## Crystals of space group R3 that contain oxygen and their calculated bulk modulus and lattice parameter a

The following table summarises the bulk modulus and lattice parameter a obtained so far for 14 crystals of space group R3 that contain oxygen. Every value comes from a calculation with SevenNet-0, run in SevenNet 0.13.0.

| crystal | bulk modulus (GPa) | a (Å) |
|---|---|---|
| Mg2ZrGeO6 | 139 | 5.22 |
| V2AlGaO6 | 191 | 5.04 |
| Mg2TiGeO6 | 161 | 5.10 |
| CdCoSn2O6 | 138 | 5.47 |
| Sc2FeRuO6 | 147 | 5.27 |
| AlGaO3 | 179 | 4.99 |
| ZnHgSn2O6 | 120 | 5.53 |
| LuAl2GaO6 | 180 | 5.06 |
| Ti3AlO6 | 190 | 5.05 |
| NaTa2Ag3Sb2O12 | 169 | 5.57 |
| Mg2HfGeO6 | 147 | 5.19 |
| La5YO9 | 111 | 6.75 |
| Ti2ZnNiO6 | 157 | 5.10 |
| Mg2ZrSiO6 | 143 | 5.13 |

On the whole, crystals with a larger lattice parameter a tend to have a lower bulk modulus, although the trend is not without exceptions. The comparison between NaTa2Ag3Sb2O12 and Mg2ZrSiO6 runs the other way. Although the lattice parameter a of NaTa2Ag3Sb2O12 is larger, at 5.57 Å against 5.13 Å, its bulk modulus is higher, at 169 GPa against 143 GPa.